This table contains mean nearest-neighbour distance, density of states near the Fermi level and density of 10 crystals that contain platinum, computed at the r2SCAN+rVV10 level with VASP 6.6.1. No calculation is involved in the mean atomic mass, which is fixed by the formula.

| crystal | structure | mean nearest-neighbour distance (Å) | DOS within 0.2 eV of the Fermi level (states/eV per atom) | mean atomic mass (u) | density (g/cm³) |
|---|---|---|---|---|---|
| NiPd2PtSi4 | Pm | 2.372 | 0.27 | 72 | 8.5 |
| HfPt | CsCl type | 2.860 | 0.72 | 187 | 17.2 |
| PtBi2 | I4/mmm | 2.964 | 0.44 | 204 | 13.6 |
| HfPt3Si4 | Pm | 2.466 | 0.44 | 110 | 11.4 |
| PtAs2 | P-3m1 | 2.528 | 0.40 | 115 | 10.4 |
| Pt2Te2SeS | Pm | 2.553 | 0.27 | 126 | 9.5 |
| Pt2Si | P-62m | 2.414 | 0.19 | 139 | 16.0 |
| Pt6Si2Ge | P31m | 2.426 | 0.16 | 144 | 16.0 |
| Cu2Pt | I4/mmm | 2.508 | 0.34 | 107 | 14.1 |
| CoPt3Si3Ge | Pm | 2.366 | 0.27 | 100 | 11.6 |

The density of states near the Fermi level is highest for HfPt and lowest for Pt6Si2Ge, with values of 0.72 states/eV per atom and 0.16 states/eV per atom respectively. Crystals with a larger mean nearest-neighbour distance mostly have a higher density of states near the Fermi level as well.

An exception is seen for Pt2Te2SeS and HfPt3Si4: Pt2Te2SeS has the larger mean nearest-neighbour distance of the two (2.553 Å against 2.466 Å), yet its density of states near the Fermi level is lower (0.27 states/eV per atom against 0.44 states/eV per atom). A mean density of states near the Fermi level of 0.27 states/eV per atom is found for the 5 crystals that contain silicon. For the others, the mean is 0.43 states/eV per atom.